# Data set on crystals that contain nickel, with product of resistivity and mean free path and mean nearest-neighbour distance

Listed are 8 crystals that contain nickel with their product of resistivity and mean free path and mean nearest-neighbour distance, as calculated in the unnamed code with PBEsol.

\begin{tabular}{lrrr}
\hline
crystal & structure & resistivity × mean free path (×10⁻¹⁶ Ω m²) & mean nearest-neighbour distance (Å) \\
\hline
NbNiWMo & F-43m & 7.41 & 2.68 \\
YNi2 & cubic Laves & 24.44 & 2.64 \\
TiAlNiRu & P4mm & 17.12 & 2.55 \\
Al3NiRh2 & P-3m1 & 9.36 & 2.53 \\
Al3Ni2Pt & P4/mmm & 8.51 & 2.51 \\
NiCu3 & P4/mmm & 7.02 & 2.48 \\
CoNiSi4 & P4/mmm & 14.69 & 2.30 \\
CdNi3P & Pm-3m & 14.80 & 2.24 \\
\hline
\end{tabular}

In this set, mean nearest-neighbour distance and product of resistivity and mean free path appeared unrelated. Of the crystals listed, NbNiWMo had the largest mean nearest-neighbour distance, 2.68 Å, and CdNi3P the smallest mean nearest-neighbour distance, 2.24 Å.